### Computed values of band gap and surface energy for films that contain zinc

The table lists the band gap and surface energy of 10 films that contain zinc, all calculated with PBE in VASP.

| crystal | crystal structure | film | band gap (eV) | surface energy (J/m²) |
|---|---|---|---|---|
| Zn2CdS3(100) | Cmc2_1 | 5.9 Å | 2.579 | 0.36 |
| MgZn2SeS2(11-20) | P3m1 | 5.9 Å | 2.460 | 0.39 |
| Zn5Te2Se2S(11-20) | R3m | 4.1 Å | 2.444 | 0.17 |
| MgZn4Se4S(11-20) | R3m | 6.1 Å | 2.127 | 0.36 |
| ZnAlInS4(11-20) | R3m | 9.9 Å | 1.311 | 0.35 |
| LaZnSbO(100) | P4/nmm | 6.4 Å | 0.179 | 0.65 |
| CaZn3Se4(010) | Amm2 | 15.2 Å | 0.000 | 0.84 |
| Zn3Ag(11-20) | P-6m2 | 7.2 Å | 0.000 | 0.79 |
| ZnNiCuPt(110) | Pmm2 | 8.7 Å | 0.000 | 1.28 |
| ZnCdO2(110) | P4/mmm | 11.5 Å | 0.000 | 0.37 |

No crystal in the table had a surface energy above that of ZnNiCuPt(110), which was 1.28 J/m², or below that of Zn5Te2Se2S(11-20), which was 0.17 J/m². Crystals with a higher surface energy mostly had a smaller band gap.

MgZn2SeS2(11-20) and ZnAlInS4(11-20) went against this. With a surface energy of 0.39 J/m², MgZn2SeS2(11-20) exceeded ZnAlInS4(11-20), at 0.35 J/m², yet the band gap of MgZn2SeS2(11-20) was 2.460 eV and thus larger than the 1.311 eV of ZnAlInS4(11-20). Averaged over the 5 crystals that contain sulfur, the surface energy was 0.33 J/m². For the rest it was 0.79 J/m².